# Calculated elastic constant C11, lattice parameter a and density: crystals of space group F-43m that contain platinum

Each row holds one of 6 crystals of space group F-43m that contain platinum. The columns give elastic constant C11, lattice parameter a and density. The values come from calculations with SevenNet-l3i5 in SevenNet 0.13.0.

\begin{tabular}{lrrr}
\hline
crystal & C11 (GPa) & a (Å) & density (g/cm³) \\
\hline
InCuPtSn & 88 & 6.655 & 11.1 \\
Fe2PtSn & 121 & 6.208 & 11.8 \\
GdCdHgPt & 84 & 7.080 & 12.5 \\
CuPdPtSn & 114 & 6.348 & 12.6 \\
CuAuPtSn & 93 & 6.483 & 14.0 \\
Cu2AuPt & 121 & 6.187 & 14.6 \\
\hline
\end{tabular}

The elastic constant C11 and the lattice parameter a tend to move in opposite directions in this table.